### Calculated volume per atom and density for crystals that contain palladium

Volume per atom and density were calculated for 10 crystals that contain palladium with PBE in VASP 6.6.1 and are collected below. Note on mean atomic mass: derived from the formula only.

```
crystal,mean atomic mass (u),volume per atom (Å³),density (g/cm³)
PdCl4 (P4mm),50,39.5,2.1
Al3Pd (Immm),47,20.0,3.9
KZn5Pd (P4/mmm),67,22.0,5.1
KPd2Se2I (I4/mmm),89,28.5,5.2
ZrPd3Ge2 (P6/mmm),93,28.7,5.4
Be3Pd2S (P6/mmm),45,13.1,5.8
Zr4PdGe (F-43m),91,20.7,7.3
Pd2Pt (antifluorite),136,18.6,12.2
Pd3Pt (Fm-3m),129,15.5,13.8
TlPdIr (P-62m),168,18.6,15.0
```

In most rows a larger volume per atom goes with a lower density. Counterexample: volume per atom of ZrPd3Ge2 is larger than that of Al3Pd (28.7 Å³, 20.0 Å³), yet the density of ZrPd3Ge2 is higher (5.4 g/cm³, 3.9 g/cm³). For ZrPd3Ge2 the volume per atom is larger than for Al3Pd, yet ZrPd3Ge2 has the higher density. Its atoms weigh 93 u on average, those of Al3Pd 47 u. TlPdIr against Be3Pd2S is a further case. The volume per atom of TlPdIr is larger (18.6 Å³ against 13.1 Å³), while its density, at 15.0 g/cm³, is higher than the 5.8 g/cm³ found for Be3Pd2S. Although TlPdIr has more volume per atom than Be3Pd2S, it is denser, because its atoms are heavier on average (168 u against 45 u). PdCl4 has the largest volume per atom in the table, 39.5 Å³. Be3Pd2S has the smallest, 13.1 Å³.